The minimum direct gaps given here for 7 crystals that contain magnesium came from G0W0@PBE calculations run in VASP. All crystal structures came from an earlier relaxation with PBE. The column of mean atomic mass was derived from the chemical formula alone and was not calculated.

| crystal | minimum direct gap (eV) | mean atomic mass (u) |
|---|---|---|
| MgCO3 (R-3c) | 8.772 | 16.86 |
| MgTiO3 (R-3) | 5.601 | 24.03 |
| KMgF3 (cubic perovskite) | 11.383 | 24.08 |
| MgS (P6_3mc) | 4.926 | 28.18 |
| MgZnCdO3 (P3m1) | 2.142 | 41.68 |
| MgZn2SnO4 (P3m1) | 1.163 | 42.22 |
| MgTe (rock salt) | 3.056 | 75.95 |

The minimum direct gap ranged from 1.163 eV for MgZn2SnO4 to 11.383 eV for KMgF3. In most pairs of crystals, the one with the larger minimum direct gap had the lower mean atomic mass. An example that did not follow was KMgF3 against MgCO3. The minimum direct gap was 11.383 eV for KMgF3 and 8.772 eV for MgCO3, yet the mean atomic mass of KMgF3 (24.08 u) was higher than that of MgCO3 (16.86 u).